**A table of films that contain lithium and their surface energy, minimum direct gap and mean nearest-neighbour distance**

The table lists 9 films that contain lithium. For each one it gives the surface energy, minimum direct gap and mean nearest-neighbour distance. All values were calculated with PBEsol in VASP 6.6.1.

```
crystal	crystal structure	film	surface energy (J/m²)	minimum direct gap (eV)	mean nearest-neighbour distance (Å)
Li2CO3(001)	C2/c	5.6 Å	0.2	5.1	1.48
LiAgCl2(10-10)	R-3m	6.5 Å	0.3	1.3	2.37
LiNbO3(0001)	R-3	9.4 Å	0.3	4.0	1.92
LiCl(110)	rock salt	3.6 Å	0.3	5.2	2.29
LiSbTe2(100)	P-42_1m	7.3 Å	0.3	0.9	2.74
LiInF4(010)	Pbcn	17.6 Å	0.6	3.2	1.97
Li3Sb(110)	Fm-3m	6.9 Å	0.7	0.6	2.69
LiInO2(001)	I4_1/amd	9.3 Å	0.9	1.7	2.16
Li2ZrN2(10-11)	P-3m1	7.5 Å	2.1	1.3	1.94
```

In most cases, the crystal with the larger minimum direct gap has the smaller mean nearest-neighbour distance. Not every crystal fits. LiCl(110) has a larger minimum direct gap than Li2ZrN2(10-11), 5.2 eV against 1.3 eV. Yet its mean nearest-neighbour distance is larger, 2.29 Å against 1.94 Å. LiCl(110) has the largest minimum direct gap in the table, at 5.2 eV. Li3Sb(110) has the smallest, at 0.6 eV.